**Maximum gap near the Fermi level, distance to the site's neighbours and change in volume per atom of point defects in crystals that contain zinc**

For 10 point defects in crystals that contain zinc we have calculated the maximum gap near the Fermi level, distance to the site's neighbours and change in volume per atom with r2SCAN, and the runs were done in VASP. The results are tabulated below.

| crystal | crystal structure | defect | max. gap near the Fermi level (eV) | mean distance to neighbours (Å) | change in volume (%) |
|---|---|---|---|---|---|
| Zn2CdO3 | R3 | 4.17% N | 0.5 | 1.9779 | -0.17 |
| ZnGeP2 | I-42d | 10% Au | 1.2 | 2.3969 | 0.37 |
| MgZn2CdO4 | Pm | 25% N | 0.6 | 2.0584 | 0.53 |
| ZnO | rock salt | Al-doped, cell of 32 atoms | 1.4 | 1.9592 | 0.54 |
| Zn5TeSe2S2 | I-4m2 | 10% Al | 1.6 | 2.3012 | 1.05 |
| HgZnTe2 | P6_3mc | Al-doped, cell of 32 atoms | 0.3 | 2.6918 | 1.23 |
| Mg2Zn2Se3S | P3m1 | 25% Al | 1.3 | 2.4564 | 1.51 |
| Zn3TeSeS | Imm2 | In-doped, cell of 30 atoms | 0.9 | 2.7038 | 2.54 |
| Mg2Zn2CdO5 | Cm | 25% Y | 1.6 | 2.1486 | 5.54 |
| Zn2BeHg3S6 | Cm | 8.33% I | 0.8 | 2.9084 | 7.48 |

As far as this table goes, knowing the change in volume per atom of a crystal tells one little about its maximum gap near the Fermi level.